Results for crystals that contain sulfur: volume per atom, band gap and density

We calculate the volume per atom, band gap and density of 8 crystals that contain sulfur with LDA, using SIESTA 5.4.2, and collect the results in the table below. Band gaps calculated with LDA are usually smaller than measured gaps.

```
crystal     structure  volume per atom (Å³)  band gap (eV)  density (g/cm³)
MgZnS2           P3m1                 20.66          2.573              3.1
NbW3SeS7           Pm                 17.43          0.000              7.5
ZrSnTeS3         P3m1                 23.43          0.000              5.1
Li2H2SO            Pm                 10.08          3.095              1.8
In4Se3S         P-6m2                 27.36          0.214              5.5
Li2S         P6_3/mmc                 15.05          2.749              1.7
Ag4SnSe2S2    P-42_1m                 21.79          0.000              6.5
Ti3TaS8         P-3m1                 17.31          0.000              4.6
```

The band gap and the density tend to run in opposite directions: where the band gap is larger, the density is usually lower. In4Se3S departs from this tendency. Its band gap is larger than that of Ti3TaS8 (0.214 eV against 0.000 eV), but its density is higher (5.5 g/cm³ against 4.6 g/cm³). Grouping the 3 crystals that contain selenium gives a mean band gap of 0.071 eV. Outside this group the mean is 1.683 eV.